This table collects birefringence, static permittivity, minimum optical phonon frequency and maximum zone-centre phonon frequency without LO shift for 7 crystals that contain sulfur, each calculated with PBEsol in the unnamed code.

```
crystal  structure  birefringence, extraordinary less ordinary index  static relative permittivity  min. optical phonon at Γ (cm⁻¹)  max. phonon at Γ, no LO shift (cm⁻¹)
MgZnS2         R3m                                            −0.045                             8                               54                                388.39
La2S3        P-3m1                                            −0.021                            19                               80                                266.55
ZnS       wurtzite                                             0.026                             9                               69                                336.92
SiS2         I-42d                                             0.026                             8                              115                                540.94
SiS2        P3_221                                             0.168                             9                               58                                534.23
AlAgS2    P6_3/mmc                                             0.254                            10                               18                                490.33
CuCSN          R3m                                             0.579                             6                              129                               2161.61
```

The highest static permittivity in the table belongs to La2S3, at 19, and the lowest to CuCSN, at 6. As a rule, the entries with a higher static permittivity are those with a lower maximum zone-centre phonon frequency without LO shift. Compare SiS2 (P3_221) with MgZnS2. SiS2 (P3_221) has the higher static permittivity, 9 against 8, and still its maximum zone-centre phonon frequency without LO shift of 534.23 cm⁻¹ is higher than the 388.39 cm⁻¹ of MgZnS2.